The table below lists the Young's modulus and elastic constant C11 of 15 crystals of space group P4mm, as calculated with EAM in LAMMPS 22 Jul 2025.

```
crystal,Young's modulus (GPa),C11 (GPa)
Ti7Al4Cu3,72.81,123
Cu3Ag3Au2,95.62,157
Fe2Co3Cu3,127.53,161
Fe2Ag3Pd3,132.02,184
ZrTiCu2,108.79,202
Co2Cu4PdPt,126.82,207
Fe2Co2Ni3Pt,155.18,209
ZrTaCu2,109.46,228
FeCo2Pd,139.78,250
Co2Ni3Cu3,172.65,272
TiPdPt2,123.88,275
FeNi3Pt4,160.79,284
Fe2Co3Pt3,148.09,289
CoNi2Cu,195.00,290
TiTaMo2,223.60,293
```

Among these crystals, TiTaMo2 has the highest Young's modulus and Ti7Al4Cu3 the lowest. A general tendency may be observed here: the higher the Young's modulus, the higher, as a rule, the elastic constant C11. Consider, as a counterexample, Fe2Ag3Pd3 and ZrTaCu2. The Young's modulus is 132.02 GPa for Fe2Ag3Pd3 and 109.46 GPa for ZrTaCu2, whereas the elastic constant C11 is 184 GPa and 228 GPa, so the elastic constant C11 of Fe2Ag3Pd3 is lower despite its higher Young's modulus. A further exception should be recorded. Of Fe2Co2Ni3Pt and TiPdPt2, it is Fe2Co2Ni3Pt that has the higher Young's modulus (155.18 GPa, compared with 123.88 GPa for TiPdPt2). Nevertheless, its elastic constant C11 is lower, with 209 GPa for Fe2Co2Ni3Pt and 275 GPa for TiPdPt2. The mean Young's modulus is 170.91 GPa among the 4 crystals that contain nickel and 128.04 GPa among the rest.